For 15 crystals of space group P6_3/mmc, the net spin moment per atom and volume per atom below were calculated with PBE+U using VASP.

```json
[
  {"crystal": "Al2Co2O5", "net moment per atom (μB)": 0.00, "volume per atom (Å³)": 10.5},
  {"crystal": "CrGaNi2O5", "net moment per atom (μB)": 0.00, "volume per atom (Å³)": 11.1},
  {"crystal": "AlInCo4O7", "net moment per atom (μB)": 0.00, "volume per atom (Å³)": 11.9},
  {"crystal": "GaInNi2O5", "net moment per atom (μB)": 0.00, "volume per atom (Å³)": 11.9},
  {"crystal": "BaSr2Mn3O9", "net moment per atom (μB)": 0.00, "volume per atom (Å³)": 12.2},
  {"crystal": "Sr3VRu2O9", "net moment per atom (μB)": 0.00, "volume per atom (Å³)": 12.5},
  {"crystal": "BaSrV2O6", "net moment per atom (μB)": 0.00, "volume per atom (Å³)": 13.1},
  {"crystal": "Ba3NiRu2O9", "net moment per atom (μB)": 0.00, "volume per atom (Å³)": 13.8},
  {"crystal": "Eu2GdNi7B2", "net moment per atom (μB)": 1.79, "volume per atom (Å³)": 14.0},
  {"crystal": "RbNiF3", "net moment per atom (μB)": 0.00, "volume per atom (Å³)": 14.7},
  {"crystal": "Rb3CoNi2F9", "net moment per atom (μB)": 0.00, "volume per atom (Å³)": 14.9},
  {"crystal": "K3Cr2F9", "net moment per atom (μB)": 0.00, "volume per atom (Å³)": 16.0},
  {"crystal": "Cs3Co2F9", "net moment per atom (μB)": 0.57, "volume per atom (Å³)": 19.2},
  {"crystal": "EuNiAs", "net moment per atom (μB)": 2.32, "volume per atom (Å³)": 21.2},
  {"crystal": "Gd10Al3Ru", "net moment per atom (μB)": 5.34, "volume per atom (Å³)": 28.2}
]
```

The volume per atom ranges from 10.5 Å³ for Al2Co2O5 to 28.2 Å³ for Gd10Al3Ru. As a rule, the net spin moment per atom is larger where the volume per atom is larger.

K3Cr2F9 and Eu2GdNi7B2 run against the tendency. K3Cr2F9 has the larger volume per atom, 16.0 Å³ against 14.0 Å³, yet the smaller net spin moment per atom, 0.00 μB against 1.79 μB. Mean volume per atom: 12.1 Å³ for the 8 crystals that contain oxygen, 18.3 Å³ for the rest.